# Table of Young's modulus, elastic constant C11 and lattice parameter a for crystals with the fluorite structure

The table below lists Young's modulus, elastic constant C11 and lattice parameter a for 8 crystals with the fluorite structure, all calculated with PET-OMat-S in UPET.

| crystal | Young's modulus (GPa) | C11 (GPa) | a (Å) |
|---|---|---|---|
| CrH2 | 76.34 | 200 | 4.1341 |
| TiO2 | 199.79 | 575 | 4.8369 |
| HfO2 | 301.62 | 559 | 5.0712 |
| ZrO2 | 273.09 | 519 | 5.1176 |
| CeO2 | 187.32 | 335 | 5.4632 |
| RuSi2 | 120.77 | 215 | 5.6783 |
| ZrS2 | 73.93 | 233 | 6.2632 |
| PtSn2 | 14.12 | 116 | 6.5471 |

The Young's modulus ranges from 14.12 GPa for PtSn2 to 301.62 GPa for HfO2. A higher Young's modulus goes, on the whole, with a higher elastic constant C11. Against the trend, CrH2 combines a higher Young's modulus than ZrS2 (76.34 GPa versus 73.93 GPa) with a lower elastic constant C11 (200 GPa versus 233 GPa).